Ionisation energy and electron affinity of selected sheets that contain bismuth

Using r2SCAN+rVV10 within VASP 6.6.1, we calculated the ionisation energy and electron affinity of 6 sheets that contain bismuth. The results are collected in the table. The geometries used here were obtained from an earlier relaxation with PBE.

```
crystal,ionisation energy (eV),electron affinity (eV)
BiSb3Se6,5.786,4.99
BiSbTe2Se,5.395,4.50
ScBiSb2Te4Se2,5.452,4.35
Bi2S3,6.714,5.34
ScIn3Bi2Sb2Te12,5.482,5.12
BiSb3Te6,5.295,4.36
```

The electron affinity generally follows the ionisation energy, being larger in crystals whose ionisation energy is higher. A counterexample is given by BiSb3Se6 and ScIn3Bi2Sb2Te12. With an ionisation energy of 5.786 eV, BiSb3Se6 exceeds ScIn3Bi2Sb2Te12 (5.482 eV) in this respect, but its electron affinity, 4.99 eV, is smaller than the 5.12 eV found for ScIn3Bi2Sb2Te12. Among the crystals considered, Bi2S3 has the highest ionisation energy (6.714 eV), while BiSb3Te6 has the lowest (5.295 eV).